## Table of maximum atomic spin moments for crystals that contain lithium

We calculated the maximum atomic spin moments of 8 crystals that contain lithium with LDA, using GPAW 26.7.0. The table collects the results. Before these calculations, the structures had been relaxed with r2SCAN. The column with the mean atomic mass needs no calculation. The formula fixes it.

| crystal | max. spin moment of an atom (μB) | mean atomic mass (u) |
|---|---|---|
| Li7Mn4IrO12 (C2) | 3.4 | 27 |
| LiVPO5 (C2/m) | 0.9 | 21 |
| Li7Mn4CoO12 (C2) | 3.2 | 22 |
| LiVPO5 (Aem2) | 0.9 | 21 |
| KLiMnCl6 (P312) | 2.8 | 35 |
| Li7Mn4RhO12 (C2) | 3.4 | 23 |
| LiVMnF6 (P4_2nm) | 4.4 | 25 |
| LiVPO5 (Pnma) | 0.9 | 21 |

Crystals with a larger maximum atomic spin moment mostly have a higher mean atomic mass too. Compare Li7Mn4RhO12 and KLiMnCl6. The maximum atomic spin moment of Li7Mn4RhO12 is larger, 3.4 μB against 2.8 μB, but its mean atomic mass is lower: 23 u against 35 u. Of the crystals here, 3 contain phosphorus. The maximum atomic spin moment averages 0.9 μB among them and 3.4 μB among the rest. Some of these crystals exist only on paper, and calculations like these do not tell whether all of them can be made.